Here we look at 8 crystals of four elements. Their longitudinal speed of sound and Debye temperature were calculated in SevenNet 0.13.0 with SevenNet-0, and the table below shows the results. Only the mean atomic mass stands apart here, as it is obtained from the formula and not from the calculations.

```
crystal,structure,mean atomic mass (u),longitudinal speed of sound (km/s),elastic Debye temperature (K)
V4Fe4BiSb3,P-43m,83.5,3.944,156.0
ZrTiZn2O6,R3,36.6,5.344,410.9
NbW2CN2,P3m1,83.4,5.800,411.6
TiMoSi2Ge2,F222,57.5,5.856,361.9
K2NbBiO6,P4/mmm,47.6,6.245,511.8
Nb2WCN2,P3m1,68.3,6.480,511.3
LaCeB4C4,P4/m,37.0,6.662,542.1
AlGa9In2N12,Cm,43.8,6.862,532.9
```

There is a general tendency in the table for the longitudinal speed of sound to increase as the Debye temperature increases. You can see an exception in ZrTiZn2O6 and TiMoSi2Ge2: ZrTiZn2O6 has the higher Debye temperature of the two, 410.9 K compared with 361.9 K, and still its longitudinal speed of sound (5.344 km/s) is lower than that of TiMoSi2Ge2 (5.856 km/s). Of all the crystals here, LaCeB4C4 has the highest Debye temperature (542.1 K), while V4Fe4BiSb3 has the lowest (156.0 K).